Calculated values of outward shift of the neighbours and maximum shift of a host atom for 11 point defects in crystals that contain barium follow. Method: PET-MAD-S 1.6. Program: UPET 0.3.1.

```
crystal,crystal structure,defect,mean outward shift of neighbours (Å),max. shift of a host atom (Å)
BaAl9Fe2,P6/mmm,"Fe vacancy, cell of 23 atoms",0.00,0.09
Ba2ScPbO6,Fm-3m,"Ba vacancy, cell of 29 atoms",0.09,0.14
Ba3Al2Si2,Immm,"Si vacancy, cell of 34 atoms",0.02,0.11
BaGa6Ir,P4/mmm,"Ga vacancy (next to 5 Ga), cell of 31 atoms",0.12,0.15
BaAg4Sb2,R-3m,"Ag vacancy (10-fold site), cell of 27 atoms",-0.07,0.18
Ba3Si4,P4_2/mnm,"Si vacancy (3-fold site), cell of 27 atoms",-0.14,0.50
BaMoO3,cubic perovskite,"Ba-on-Mo antisite, cell of 35 atoms",0.31,0.32
BaHfS3,cubic perovskite,"Hf vacancy, cell of 39 atoms",0.01,0.20
BaTaS3,P6_3/mmc,"Ta vacancy, cell of 29 atoms",0.09,0.39
BaLaMg4,F-43m,"Mg vacancy, cell of 23 atoms",0.02,0.09
Ba2TiNbO6,P4/mmm,"Ba vacancy, cell of 29 atoms",0.04,0.22
```

The maximum shift of a host atom shows no clear dependence on the outward shift of the neighbours in these data.